### Calculated density and maximum zone-centre phonon frequency without LO shift of crystals that contain sulfur

Using UPET 0.3.1 at the PET-OMat-S+D3(BJ) level, we obtain the density and maximum zone-centre phonon frequency without LO shift for 9 crystals that contain sulfur. The table below summarizes them.

| crystal | structure | density (g/cm³) | max. phonon at Γ, no LO shift (cm⁻¹) |
|---|---|---|---|
| GaInS2 | P-6m2 | 4.3 | 330 |
| GaIn3Se2S2 | P3m1 | 5.0 | 281 |
| Ga4TeSe2S | P2/m | 4.9 | 306 |
| Al6Se5S | Cm | 3.4 | 461 |
| In2SeS | P-3m1 | 5.1 | 276 |
| PtSnSe2S2 | Pm | 7.0 | 310 |
| Sn2Se3S | Pc | 5.6 | 288 |
| AsPS3 | P2_1/c | 3.1 | 461 |
| Al8Te2Se3S3 | Cm | 3.4 | 456 |

For the density, PtSnSe2S2 marks the upper end of the table at 7.0 g/cm³, and AsPS3 marks the lower end at 3.1 g/cm³. Crystals with a higher density mostly have a lower maximum zone-centre phonon frequency without LO shift. PtSnSe2S2 and GaIn3Se2S2 depart from the trend. With a density of 7.0 g/cm³, PtSnSe2S2 exceeds GaIn3Se2S2 (5.0 g/cm³), yet the maximum zone-centre phonon frequency without LO shift of PtSnSe2S2, 310 cm⁻¹, is higher than that of GaIn3Se2S2, 281 cm⁻¹.